The table lists effective electron mass and band gap for 6 crystals that contain tin, calculated with r2SCAN in GPAW. The mean atomic mass follows directly from the formula and is not a calculated value.

```
crystal	electron mass (mₑ)	mean atomic mass (u)	band gap (eV)
SnSiO4 (Fmmm)	0.57	35.13	3.127
Cs2SnPbF6 (P4/mmm)	0.40	70.57	2.195
Si4GeSnN8 (Pm)	0.46	29.70	3.337
ZrGeSn2O8 (Cmm2)	0.31	44.11	2.587
CdSnF6 (R-3)	0.53	43.14	4.805
MgSnPbS3 (P3m1)	0.31	74.40	0.340
```

In most cases a larger band gap comes with a lower mean atomic mass. The comparison between CdSnF6 and SnSiO4 breaks the pattern. The band gap is 4.805 eV for CdSnF6 and 3.127 eV for SnSiO4, but the mean atomic mass of CdSnF6, 43.14 u, is higher than the 35.13 u found for SnSiO4. The band gap is largest for CdSnF6 and smallest for MgSnPbS3, at 4.805 eV and 0.340 eV.